## Crystals that contain niobium: density, mean nearest-neighbour distance and formation energy

This table shows the density, mean nearest-neighbour distance and formation energy of 17 crystals that contain niobium. None of the values is measured: all were calculated in VASP with PBEsol.

| crystal | density (g/cm³) | mean nearest-neighbour distance (Å) | formation energy (eV/atom) |
|---|---|---|---|
| TaNbGa2O8 (Cm) | 6.0 | 1.89 | -2.48 |
| Ta3NbO10 (P1) | 7.9 | 1.89 | -2.87 |
| Nb3WO8 (Immm) | 7.1 | 2.00 | -2.47 |
| TaNbVN3 (P3) | 9.6 | 2.02 | -1.29 |
| ZrHf2NbO8 (Amm2) | 8.6 | 2.05 | -3.31 |
| Ti2NbN3 (I4/mmm) | 6.5 | 2.09 | -1.70 |
| K2NbBiO6 (P4/mmm) | 5.8 | 2.18 | -1.89 |
| Ba2CaNb4PbO12 (I4/mmm) | 6.8 | 2.18 | -2.75 |
| Hf4TaNb2VN8 (Fmm2) | 12.1 | 2.18 | -1.61 |
| Ta4Nb3C7 (R-3m) | 11.7 | 2.22 | -0.66 |
| Nb3InN4 (Pm-3m) | 8.4 | 2.23 | -0.64 |
| TaNb2VP4 (Cm) | 7.5 | 2.45 | -1.02 |
| Ti2TaNbCo12 (I4/mmm) | 10.0 | 2.50 | -0.27 |
| TiNbSe4 (Pmn2_1) | 6.0 | 2.52 | -0.86 |
| Nb6SiPb (Pm-3) | 9.4 | 2.59 | -0.15 |
| ScNbFeRu (P4mm) | 8.2 | 2.65 | -0.34 |
| NbW5 (Cmmm) | 17.6 | 2.73 | -0.03 |

If we compare the mean nearest-neighbour distance with the formation energy, we see a general tendency for a larger mean nearest-neighbour distance to come with a higher formation energy. We should not read too much into this tendency. For Ba2CaNb4PbO12 the mean nearest-neighbour distance is 2.18 Å and for TaNbVN3 it is 2.02 Å, so Ba2CaNb4PbO12 has the larger mean nearest-neighbour distance. Its formation energy, however, is lower, at -2.75 eV/atom against -1.29 eV/atom. ZrHf2NbO8 and TaNbGa2O8 also go against the tendency. ZrHf2NbO8 has the larger mean nearest-neighbour distance of the two, 2.05 Å compared with 1.89 Å, but its formation energy of -3.31 eV/atom is lower than the -2.48 eV/atom of TaNbGa2O8.